Point defects in crystals that contain zinc and their maximum atomic spin moment, distance to the site's neighbours and change in volume per atom

Listed here are 9 point defects in crystals that contain zinc together with their maximum atomic spin moment, distance to the site's neighbours and change in volume per atom, each value having been calculated at the r2SCAN level in VASP 6.6.1.

```
crystal     crystal structure                      defect  max. spin moment of an atom (μB)  mean distance to neighbours (Å)  change in volume (%)
MgZn2Cd3O6               P3m1                      25% Cu                             0.706                           1.9808                  −0.4
MgZn4CdO6                P3m1                    6.25% Mn                             4.434                           2.0459                   0.5
Zn6WTeN8                   Pm                     6.25% C                             0.294                           2.0429                   0.6
ZnSiO3                    R3m                     16.7% N                             0.553                           1.8074                   0.8
Zn3TeSeS                 Imm2  Ga-doped, cell of 30 atoms                             0.255                           2.5520                   1.2
ZnSnO3                    R3c  Ag-doped, cell of 40 atoms                             0.417                           2.1837                   1.4
MgZnSe2                  P3m1                    5.56% Sb                             0.286                           2.7056                   1.5
ZnAg2SiO4                  Pc  As-doped, cell of 32 atoms                             0.189                           2.3515                   3.2
MgZn3O4                  P3m1                    16.7% Ag                             0.521                           2.1895                   3.5
```

Among the crystals in the table, MgZn4CdO6 with 6.25% Mn has the largest maximum atomic spin moment, at 4.434 μB, while As-doped ZnAg2SiO4 has the smallest, at 0.189 μB. A larger maximum atomic spin moment is usually accompanied by a smaller distance to the site's neighbours in this table. Not every pair follows the trend. MgZn4CdO6 with 6.25% Mn, whose maximum atomic spin moment is larger than that of ZnSiO3 with 16.7% N (4.434 μB versus 0.553 μB), has a distance to the site's neighbours of 2.0459 Å, which is larger than the 1.8074 Å found for ZnSiO3 with 16.7% N.